In this section we look at 7 crystals of space group P3m1, whose volume per atom, elastic constant C11, elastic constant C13 and maximum zone-centre phonon frequency without LO shift were calculated with PBEsol in VASP and are given in the table below. Calculations of this type leave open whether all the crystals listed can be made, and some of them have so far existed only on paper.

```
crystal,volume per atom (Å³),C11 (GPa),C13 (GPa),"max. phonon at Γ, no LO shift (cm⁻¹)"
Cd2PI,30.966,66.9,9.9,300
AlSb2P2N,20.915,115.1,27.8,486
Mg3TeSeS,27.076,69.6,30.9,351
AlGa2AsP2,21.020,151.2,39.3,433
HgPdS2,19.866,89.5,43.9,294
Y2GaN3,15.716,175.7,86.6,651
HfTiCN,10.770,500.2,119.4,724
```

On the whole, crystals with a higher elastic constant C11 also tend to have a higher maximum zone-centre phonon frequency without LO shift, although the trend is not without exceptions. Looking closely, AlGa2AsP2 and AlSb2P2N do not fit the pattern. The elastic constant C11 is 151.2 GPa for AlGa2AsP2 and 115.1 GPa for AlSb2P2N, while the maximum zone-centre phonon frequency without LO shift is 433 cm⁻¹ for AlGa2AsP2 and 486 cm⁻¹ for AlSb2P2N, so the maximum zone-centre phonon frequency without LO shift of AlGa2AsP2 is lower.